# Calculated density and mean nearest-neighbour distance for crystals of space group R32

For 17 crystals of space group R32, the density and mean nearest-neighbour distance were computed at the PET-OMat-S level with UPET 0.3.1. The values are given in the table.

| crystal | density (g/cm³) | mean nearest-neighbour distance (Å) |
|---|---|---|
| AlGaO3 | 5.1 | 1.90 |
| TaNb5N6 | 9.1 | 2.24 |
| LiPC2O6 | 2.6 | 1.47 |
| GaAu5 | 16.4 | 2.91 |
| Zr3Hf2Al | 8.3 | 3.03 |
| Ta3Nb3P5C | 7.4 | 2.32 |
| V2In3As3 | 6.9 | 2.68 |
| ScInO3 | 5.5 | 2.12 |
| Ta5Mo3 | 14.0 | 2.67 |
| Co5Os | 12.0 | 2.49 |
| Cr3Mo3Si2 | 7.9 | 2.42 |
| Lu2YAlO6 | 6.9 | 1.98 |
| VCrO3 | 4.8 | 2.02 |
| Sc5InN6 | 4.2 | 2.16 |
| KZn2BCl2O3 | 2.6 | 1.92 |
| ScAlO3 | 3.9 | 1.97 |
| NaLiTa2O6 | 7.0 | 2.04 |

The extremes of the mean nearest-neighbour distance were 3.03 Å for Zr3Hf2Al and 1.47 Å for LiPC2O6. A higher density was, as a rule, accompanied by a larger mean nearest-neighbour distance.

The tendency did not hold for TaNb5N6 compared with V2In3As3: with a higher density (9.1 g/cm³ against 6.9 g/cm³), TaNb5N6 had a smaller mean nearest-neighbour distance, 2.24 Å against 2.68 Å. A close match in density between V2In3As3 (6.9 g/cm³) and NaLiTa2O6 (7.0 g/cm³) was not reflected in the mean nearest-neighbour distance, which was 2.68 Å and 2.04 Å, respectively.